The table below lists the change in volume per atom and distance to the site's neighbours of 7 point defects in crystals that contain silicon, all calculated with r2SCAN in VASP 6.6.1.

```json
[
  {"crystal": "Si4GeC3", "crystal structure": "Pmm2", "defect": "P-doped, cell of 32 atoms", "change in volume (%)": 3.40, "mean distance to neighbours (Å)": 2.24},
  {"crystal": "Ta3SiC2", "crystal structure": "P6_3/mmc", "defect": "25% B", "change in volume (%)": 1.38, "mean distance to neighbours (Å)": 2.26},
  {"crystal": "TaSi3C4", "crystal structure": "P3m1", "defect": "B-doped, cell of 32 atoms", "change in volume (%)": 1.26, "mean distance to neighbours (Å)": 1.95},
  {"crystal": "ZrHfCo4Si4", "crystal structure": "P4/mmm", "defect": "12.5% Ge", "change in volume (%)": 0.99, "mean distance to neighbours (Å)": 2.29},
  {"crystal": "ZrTi2PdSi4", "crystal structure": "Pm", "defect": "6.25% Ge", "change in volume (%)": 0.71, "mean distance to neighbours (Å)": 2.66},
  {"crystal": "Co2NiPtSi4", "crystal structure": "Pm", "defect": "6.25% Al", "change in volume (%)": 0.50, "mean distance to neighbours (Å)": 2.50},
  {"crystal": "Si", "crystal structure": "Ia-3", "defect": "1.56% As", "change in volume (%)": 0.07, "mean distance to neighbours (Å)": 2.45}
]
```

On the whole, a larger distance to the site's neighbours goes with a smaller change in volume per atom in this table. An exception to the tendency is found in ZrTi2PdSi4 with 6.25% Ge and Si with 1.56% As, where the distance to the site's neighbours is larger for ZrTi2PdSi4 with 6.25% Ge (2.66 Å versus 2.45 Å) while the change in volume per atom of ZrTi2PdSi4 with 6.25% Ge is larger (0.71 % versus 0.07 %). ZrTi2PdSi4 with 6.25% Ge has the largest distance to the site's neighbours in the table, 2.66 Å, and B-doped TaSi3C4 the smallest distance to the site's neighbours, 1.95 Å. Averaged over the 3 crystals that contain carbon, the distance to the site's neighbours is 2.15 Å. For the remaining crystals the mean is 2.48 Å. Close in distance to the site's neighbours (2.24 Å and 2.26 Å), the crystals P-doped Si4GeC3 and Ta3SiC2 with 25% B are far apart in change in volume per atom, at 3.40 % and 1.38 %.